The table lists the electron affinity and mean nearest-neighbour distance of 10 films that contain sodium, as calculated with PBEsol in GPAW.

| crystal | crystal structure | film | electron affinity (eV) | mean nearest-neighbour distance (Å) |
|---|---|---|---|---|
| Cs2NaBr3(11-20) | P-3m1 | 9.5 Å | 1.663 | 3.19 |
| Na3Bi(0001) | P6_3/mmc | 14.4 Å | 2.758 | 3.15 |
| NaCl(001) | rock salt | 5.6 Å | 1.717 | 2.77 |
| Na4Ag2S3(111) | – | 11 Å, Ag at the surface | 4.717 | 2.75 |
| NaLiGa2Te4(100) | I-4 | 10.1 Å | 3.713 | 2.65 |
| NaMo3Se3(0001) | P6_3/m | 8.9 Å | 4.508 | 2.62 |
| Na4SnS4(001) | P-42_1c | 10.4 Å | 3.805 | 2.57 |
| NaCuSe(100) | P4/nmm | 6.0 Å | 3.161 | 2.53 |
| NaC(110) | I4_1/acd | 4.8 Å | 0.831 | 1.87 |
| NaNO2(100) | Imm2 | 3.5 Å | 2.908 | 1.52 |

An electron affinity of 4.717 eV is calculated for Na4Ag2S3(111), the largest value in the table. The smallest, 0.831 eV, belongs to NaC(110). No clear relation between the mean nearest-neighbour distance and the electron affinity is seen in this table. The mean nearest-neighbour distance of NaCl(001) (2.77 Å) is close to that of Na4Ag2S3(111) (2.75 Å), while the electron affinity differs markedly: 1.717 eV against 4.717 eV.